### Band gap and effective electron mass of crystals of two elements

Below you find the band gap and effective electron mass of 19 crystals of two elements. None of these values were measured. They were calculated with GLLB-SC in GPAW. Keep in mind how the structures were prepared. They were relaxed earlier with r2SCAN. One column is different from the others. The mean atomic mass comes from the formula, not from the calculations.

| crystal | structure | band gap (eV) | electron mass (mₑ) | mean atomic mass (u) |
|---|---|---|---|---|
| BeO | P4_2/mnm | 10.911 | 0.59 | 12.51 |
| SiO2 | C2/c | 10.089 | 0.58 | 20.03 |
| SiO2 | Fd-3m | 10.153 | 0.63 | 20.03 |
| SiO2 | C222_1 | 10.088 | 0.59 | 20.03 |
| MgO | P4_2/mnm | 7.123 | 0.45 | 20.15 |
| CaCl2 | rutile | 9.575 | 0.48 | 36.99 |
| GaP | zinc blende | 2.543 | 0.32 | 50.35 |
| RuS2 | Pa-3 | 1.780 | 0.43 | 55.06 |
| KBr | rock salt | 8.483 | 0.44 | 59.50 |
| K3Sb | Fm-3m | 2.843 | 0.22 | 59.76 |
| CdCl2 | rutile | 4.470 | 0.36 | 61.10 |
| Cu2Se | Pn-3m | 3.223 | 0.29 | 68.69 |
| ZnSe | P3m1 | 2.298 | 0.12 | 72.18 |
| Ta3N5 | Imm2 | 2.694 | 1.56 | 76.61 |
| As2Se3 | Pnma | 1.079 | 0.20 | 77.35 |
| KI | rock salt | 7.312 | 0.37 | 83.00 |
| Rb2Se | antifluorite | 5.021 | 0.40 | 83.30 |
| TaN | I4_1md | 1.018 | 0.51 | 97.48 |
| PbTe | P6_3/mmc | 2.021 | 0.19 | 167.40 |

Now compare the band gap with the mean atomic mass. Crystals with a larger band gap mostly have a lower mean atomic mass. This is a tendency, not a strict rule. Be careful with this trend. For KI, the band gap is 7.312 eV and the mean atomic mass is 83.00 u. For RuS2, the band gap is 1.780 eV and the mean atomic mass is 55.06 u. Here the larger band gap comes with a mean atomic mass that is higher. Let us start with the band gap. BeO has the largest band gap in the table, at 10.911 eV. TaN has the smallest, at 1.018 eV.